The table below lists the change in volume per atom, substitution energy and distance to the site's neighbours of 12 point defects in crystals that contain palladium, all calculated with PET-OMat-S in UPET.

```
crystal,crystal structure,defect,change in volume (%),substitution energy (eV),mean distance to neighbours (Å)
NiPdSi2,Pmn2_1,"Co-doped, cell of 32 atoms",-1.661,-0.23,2.52
Pd2Si,P-62m,"Li-doped, cell of 27 atoms",-0.584,0.48,2.54
Pd2SiGe,Pmc2_1,"C-doped, cell of 32 atoms",-1.257,4.13,2.60
Pd2Pt2Si3Ge,Pm,"Al-doped, cell of 32 atoms",-0.432,-0.99,2.65
Zn2NiPd,Pmmm,"Au-doped, cell of 32 atoms",0.764,0.69,2.74
Zr2InPd2Sb,I-42d,"Cu-doped, cell of 24 atoms",-0.785,1.45,2.74
LiPd3,Cu3Au type,"As-doped, cell of 32 atoms",0.945,0.12,2.75
Pd,fcc,"Cu-doped, cell of 27 atoms",-0.784,-0.26,2.75
LiPd2Sn,Heusler,"Au-doped, cell of 32 atoms",1.134,1.05,2.80
PdSe2,Pa-3,"In-doped, cell of 24 atoms",3.661,0.28,2.85
InPd3,I4/mmm,"Au-doped, cell of 32 atoms",0.526,0.08,2.88
Mg4Pd3,R-3,"Li-doped, cell of 28 atoms",0.992,1.10,3.02
```

There is a general tendency for the change in volume per atom to be larger where the distance to the site's neighbours is larger. Cu-doped Zr2InPd2Sb and Li-doped Pd2Si run against this tendency. Although the distance to the site's neighbours of Cu-doped Zr2InPd2Sb is larger, 2.74 Å as against 2.54 Å, its change in volume per atom (-0.785 %) is smaller than that of Li-doped Pd2Si (-0.584 %). A further case is Cu-doped Pd compared with Al-doped Pd2Pt2Si3Ge: the distance to the site's neighbours of Cu-doped Pd is larger (2.75 Å against 2.65 Å), and still its change in volume per atom of -0.784 % is smaller than the -0.432 % found for Al-doped Pd2Pt2Si3Ge. All defects are taken as neutral, with energies referred to atoms exchanged with the pure elements.